For 6 films that contain tellurium we calculated the band gap, ionisation energy and electron affinity with RPBE, using Quantum ESPRESSO, and the results are collected in the table below. Each structure was first relaxed with PBE, and these calculations started from the result.

| crystal | crystal structure | film | band gap (eV) | ionisation energy (eV) | electron affinity (eV) |
|---|---|---|---|---|---|
| SrTe(110) | rock salt | 9.5 Å | 1.87 | 4.19 | 2.3 |
| Ge2PbTe3(11-20) | – | 13 Å, Pb at the surface | 0.56 | 4.04 | 3.5 |
| Ge2SnTe3(11-20) | – | 13 Å, Sn at the surface | 0.24 | 3.99 | 3.8 |
| GeTe(11-20) | – | 13 Å, Ge at the surface | 0.69 | 4.66 | 4.0 |
| CdGe2Te3(11-20) | – | 13 Å, Cd at the surface | 0.50 | 4.57 | 4.1 |
| TeS3(111) | Im-3m | 9.6 Å | 0.27 | 5.49 | 5.2 |

The ionisation energy tends to follow the electron affinity, being higher for most crystals whose electron affinity is larger. A counterexample is Ge2SnTe3(11-20), whose electron affinity (3.8 eV) is larger than that of SrTe(110) (2.3 eV) but whose ionisation energy (3.99 eV) is lower than the value for SrTe(110) (4.19 eV). The ionisation energy is highest for TeS3(111) (5.49 eV) and lowest for Ge2SnTe3(11-20) (3.99 eV).